### Films that contain aluminium: calculated density of states near the Fermi level and work function

The values of density of states near the Fermi level and work function below were calculated, not measured. They cover 9 films that contain aluminium and were obtained with rSCAN in GPAW. These calculations start from structures already relaxed with PBEsol.

```
crystal           crystal structure                     film  DOS within 0.2 eV of the Fermi level (states/eV per atom)  work function (eV)
AlWN2(11-20)                   P3m1                    8.9 Å                                                      0.252               3.672
TiAl4Ni(010)                   Amm2                    5.9 Å                                                      0.642               4.345
Al2Cu(110)             antifluorite                   10.1 Å                                                      0.320               4.646
Li3Al2(10-11)                     –  11 Å, Li at the surface                                                      0.284               3.389
Al3Ga2(010)                    Immm                   10.3 Å                                                      0.429               4.372
Al3Pt2(10-10)                 P-3m1                   14.6 Å                                                      0.224               4.722
AlWAs(110)                     I4mm                   11.6 Å                                                      0.495               4.089
Al3Cu(10-10)                  P-3m1                    9.7 Å                                                      0.299               4.154
Li7Al6Cd2(10-11)                  –  11 Å, Cd at the surface                                                      0.220               4.210
```

The work function and the density of states near the Fermi level show no clear relation in this table.